Table of lattice parameter b and lattice parameter a for crystals of space group Cmmm

This table gives calculated values of the lattice parameter b and lattice parameter a for 6 crystals of space group Cmmm, obtained with OFR2 in VASP.

| crystal | b (Å) | a (Å) |
|---|---|---|
| ZrTi2N | 8.4408 | 4.649 |
| ZrTi2C | 8.6913 | 4.696 |
| Hf2TaN | 8.8570 | 4.705 |
| Hf2NbN | 8.9221 | 4.706 |
| ZrHf2N | 9.0206 | 4.830 |
| Bi4TeSO4 | 12.3291 | 5.519 |

Of the crystals listed, Bi4TeSO4 has the largest lattice parameter a, 5.519 Å, and ZrTi2N has the smallest, 4.649 Å. The order of the crystals by lattice parameter b and by lattice parameter a is identical, without exception.